The calculations covered 11 point defects in crystals that contain iridium. They were done in VASP with PBEsol. The table records the density of states near the Fermi level, distance to the site's neighbours and change in volume per atom for each.

```
crystal  crystal structure                                                               defect  DOS within 0.4 eV of the Fermi level (states/eV per atom)  mean distance to neighbours (Å)  change in volume (%)
RhIr3O8               Cmmm                                           In-doped, cell of 24 atoms                                                       0.49                            2.086                  2.51
Al2CuIr               Cmme  In-doped, +1.2% biaxial strain in the (010) plane, cell of 32 atoms                                                       0.09                            2.765                  1.08
BaIr2P2             I4/mmm                                                               10% As                                                       0.46                            2.491                  0.68
TaIrSi                Pnma                                                             12.5% Ga                                                       0.35                            2.606                  0.66
IrSn2             fluorite                                                             12.5% Sb                                                       0.32                            2.740                  0.32
Al3Ir           Cu3Au type                                           Mn-doped, cell of 32 atoms                                                       0.35                            2.710                 −0.13
Cr3Ir                Pm-3n                                                             12.5% Ru                                                       1.35                            2.553                 −0.17
Ta2NbIr            Heusler                                           Ti-doped, cell of 32 atoms                                                       0.54                            2.764                 −0.36
Co2Ir                P-3m1                   12.5% Ni, −0.8% biaxial strain in the (0001) plane                                                       1.08                            2.605                 −0.44
PtIr6                 Immm                                                               25% Co                                                       1.03                            2.689                 −1.04
V3Ir                 Pm-3n                                                               25% Ni                                                       0.93                            2.613                 −1.68
```

- A larger change in volume per atom generally went with a lower density of states near the Fermi level. This was a tendency, not a strict rule.
- The tendency failed for In-doped RhIr3O8 and IrSn2 with 12.5% Sb. In-doped RhIr3O8 had a larger change in volume per atom (2.51 % against 0.32 %). But its density of states near the Fermi level of 0.49 states/eV per atom was higher than the 0.32 states/eV per atom of IrSn2 with 12.5% Sb.
- The density of states near the Fermi level ranged from 0.09 states/eV per atom for In-doped Al2CuIr to 1.35 states/eV per atom for Cr3Ir with 12.5% Ru.